**Table of substitution energy and gap between filled and empty levels, tellurium-doped crystals that contain sulfur**

This table covers 15 tellurium-doped crystals that contain sulfur. The columns give substitution energy and gap between filled and empty levels, calculated with PBEsol in VASP 6.6.1.

<table>
<tr><th>crystal</th><th>crystal structure</th><th>defect</th><th>substitution energy (eV)</th><th>gap between filled and empty levels (eV)</th></tr>
<tr><td>MgCdS2</td><td>P3m1</td><td>Te-doped, cell of 36 atoms</td><td>1.212</td><td>1.81</td></tr>
<tr><td>CdZnS2</td><td>P3m1</td><td>Te-doped, cell of 36 atoms</td><td>0.721</td><td>1.30</td></tr>
<tr><td>RbYSO</td><td>Pmm2</td><td>Te-doped, cell of 32 atoms</td><td>1.262</td><td>1.07</td></tr>
<tr><td>CdS</td><td>wurtzite</td><td>Te-doped, cell of 48 atoms</td><td>0.726</td><td>1.02</td></tr>
<tr><td>Cd3SeS2</td><td>Cm</td><td>Te-doped, cell of 36 atoms</td><td>0.550</td><td>0.72</td></tr>
<tr><td>ZnCdSeS</td><td>P3m1</td><td>Te-doped, cell of 36 atoms</td><td>0.507</td><td>0.64</td></tr>
<tr><td>Ag3SBr</td><td>R3</td><td>Te-doped, cell of 35 atoms</td><td>0.136</td><td>0.52</td></tr>
<tr><td>Cd6Se5S</td><td>P3m1</td><td>Te-doped, cell of 36 atoms</td><td>0.482</td><td>0.49</td></tr>
<tr><td>Cd4Hg2SeS5</td><td>Cm</td><td>Te-doped, cell of 36 atoms</td><td>0.558</td><td>0.25</td></tr>
<tr><td>MgZnCdS3</td><td>P3m1</td><td>Te-doped, cell of 24 atoms</td><td>1.261</td><td>0.16</td></tr>
<tr><td>CrCuS2</td><td>R3m</td><td>Te-doped, cell of 28 atoms</td><td>1.589</td><td>0.11</td></tr>
<tr><td>MgCd3S4</td><td>P2_1/m</td><td>Te-doped, cell of 32 atoms</td><td>1.158</td><td>0.11</td></tr>
<tr><td>CdHgS2</td><td>P6_3mc</td><td>Te-doped, cell of 32 atoms</td><td>0.648</td><td>0.00</td></tr>
<tr><td>CuInS2</td><td>I-42d</td><td>Te-doped, cell of 32 atoms</td><td>0.896</td><td>0.00</td></tr>
<tr><td>HgS</td><td>zinc blende</td><td>Te-doped, cell of 32 atoms</td><td>0.236</td><td>0.00</td></tr>
</table>

The substitution energy varies without clear relation to the gap between filled and empty levels. The mean gap between filled and empty levels is 0.08 eV for the 3 crystals that contain mercury. It is 0.66 eV for the rest.

Conditions: neutral defects, with atoms exchanged with the pure elements.